**Mean nearest-neighbour distance, band gap and formation energy of crystals of space group Ima2**

For 10 crystals of space group Ima2, the mean nearest-neighbour distance, band gap and formation energy were calculated with LDA using SIESTA 5.4.2, and the results are collected in the table.

| crystal | mean nearest-neighbour distance (Å) | band gap (eV) | formation energy (eV/atom) |
|---|---|---|---|
| SiGeO4 | 1.65 | 4.12 | -2.3332 |
| Mg2SeS | 2.47 | 2.71 | -1.3907 |
| CdZnS2 | 2.36 | 1.52 | -0.7734 |
| Ca2In2O5 | 2.11 | 1.11 | -2.5352 |
| Cs2MgAsI | 3.03 | 1.00 | -1.0596 |
| PbSeS | 2.53 | 0.00 | -0.4083 |
| NbCoMo | 2.49 | 0.00 | -0.1244 |
| Ga2PN | 2.06 | 0.00 | -0.4084 |
| CdHgSeS | 2.55 | 0.00 | -0.4196 |
| Cs2CoAsI | 2.80 | 0.00 | -0.5913 |

Across the table, the band gap was generally smaller for crystals whose formation energy was higher. Against this tendency, Mg2SeS had a higher formation energy than Ca2In2O5 (-1.3907 eV/atom against -2.5352 eV/atom) but a band gap that was larger (2.71 eV against 1.11 eV).